For 9 crystals of three elements, the band gaps were obtained from PBEsol calculations carried out in GPAW, and the results are compiled below. The crystal structures were not relaxed in these calculations but taken from a prior relaxation with PBE. The mean atomic mass column is determined by the formula of each crystal, not by the calculations.

```
crystal         structure  mean atomic mass (u)  band gap (eV)
ZrSi3O8              Fmm2                  25.3           4.90
Sr2FeH6             Fm-3m                  26.3           1.17
KZnF3    cubic perovskite                  32.3           3.43
MgNb2O6          P4_2/mnm                  34.0           2.12
SiSnC2             P6_3mc                  42.7           1.03
KTaO3                 R3m                  53.6           2.10
HfTaSi4              F222                  78.6           0.00
Hf3Fe8W              P3m1                  97.2           0.00
Pb2TeO               R-3m                 139.5           0.00
```

A larger band gap is generally accompanied by a lower mean atomic mass, although the trend is not strict. An exception is provided by MgNb2O6 and Sr2FeH6: MgNb2O6 has the larger band gap (2.12 eV against 1.17 eV), yet its mean atomic mass is higher (34.0 u against 26.3 u).

With PBEsol, band gaps are generally underestimated relative to measurement.